In this exercise we examine 8 crystals of space group Pm. The table reports their maximum zone-centre phonon frequency without LO shift, minimum optical phonon frequency and mean nearest-neighbour distance, each calculated with MACE-MPA-0+D3(BJ) as implemented in MACE 0.3.16.

| crystal | max. phonon at Γ, no LO shift (cm⁻¹) | min. optical phonon at Γ (cm⁻¹) | mean nearest-neighbour distance (Å) |
|---|---|---|---|
| LiNbAlSbO6 | 813.80 | -131.68 | 1.89 |
| Mg3Zn4CdO8 | 589.13 | 57.04 | 1.99 |
| ZnCd2SnO4 | 504.58 | 44.11 | 2.07 |
| Hf2TiPb3O9 | 758.76 | -71.52 | 2.07 |
| TiSn2Pb3O9 | 714.76 | -58.10 | 2.07 |
| Mo4Te6SeS | 358.08 | 19.35 | 2.62 |
| In4Te2SeS | 254.92 | 37.43 | 2.66 |
| BiSb3Te6 | 171.76 | 46.19 | 3.04 |

In most cases, the crystals whose mean nearest-neighbour distance is larger are those whose maximum zone-centre phonon frequency without LO shift is lower. Consider, as a counterexample, Hf2TiPb3O9 and Mg3Zn4CdO8. The mean nearest-neighbour distance is 2.07 Å for Hf2TiPb3O9 and 1.99 Å for Mg3Zn4CdO8, whereas the maximum zone-centre phonon frequency without LO shift is 758.76 cm⁻¹ and 589.13 cm⁻¹, so the maximum zone-centre phonon frequency without LO shift of Hf2TiPb3O9 is higher despite its larger mean nearest-neighbour distance. Among these crystals, BiSb3Te6 has the largest mean nearest-neighbour distance and LiNbAlSbO6 the smallest.

The phonon frequencies in the table include negative values. These correspond to imaginary frequencies, so the structure cannot be regarded as stable in this form.